## Calculated volume per atom and formation energy for crystals that contain gallium

For 20 crystals that contain gallium we computed the volume per atom and formation energy with MACE-MPA-0 in MACE 0.3.16, and the results are collected in the table.

\begin{tabular}{lrr}
\hline
crystal & volume per atom (Å³) & formation energy (eV/atom) \\
\hline
GaRu2 (P6\_3/mmc) & 14.09 & 0.03 \\
GaAg3Au3Sb (R3m) & 18.97 & 0.01 \\
Al2GaInSb4 (Pm) & 31.35 & -0.14 \\
AlGaAu (P4mm) & 18.71 & -0.16 \\
GaInAsP (Cm) & 25.16 & -0.28 \\
AlGa2In3As6 (Cm) & 26.61 & -0.30 \\
AlGaInAs3 (Imm2) & 25.47 & -0.34 \\
GaInSe3 (R3c) & 24.61 & -0.42 \\
Al2Ga3InP6 (P3m1) & 21.77 & -0.44 \\
AlGa3AsN3 (P3m1) & 13.67 & -0.51 \\
Al2GaB3P3N3 (P31m) & 11.93 & -0.57 \\
ScTaGa2Pd2 (Pmc2\_1) & 16.67 & -0.59 \\
LiGaS2 (R3m) & 18.14 & -0.86 \\
Sc2AlGa3PN5 (P3) & 13.55 & -0.95 \\
GaAlN2 (Cm) & 11.18 & -1.00 \\
YSc3Ga3N7 (I4mm) & 11.47 & -1.02 \\
La2AlGaS6 (P4/mmm) & 20.78 & -1.25 \\
NaGaGe2O6 (C2/c) & 12.02 & -1.92 \\
Zn3AlGa2In3O12 (Cm) & 12.01 & -1.93 \\
LiGaO2 (I4\_1/amd) & 8.98 & -2.08 \\
\hline
\end{tabular}

Among these crystals, LiGaO2 has the lowest formation energy, −2.08 eV/atom, while GaRu2 has the highest formation energy, 0.03 eV/atom. Most crystals with a larger volume per atom also show a higher formation energy, but this holds as a tendency rather than a rule.

Compare GaInSe3 with GaRu2. Although GaInSe3 has a larger volume per atom (24.61 Å³ versus 14.09 Å³), its formation energy is lower (−0.42 eV/atom versus 0.03 eV/atom). A similar volume per atom does not mean a similar formation energy. Al2GaB3P3N3 and Zn3AlGa2In3O12 have 11.93 Å³ and 12.01 Å³ for the volume per atom, but −0.57 eV/atom and −1.93 eV/atom for the formation energy. For the 3 crystals that contain oxygen, the formation energy averages −1.98 eV/atom, compared with −0.52 eV/atom for all the others.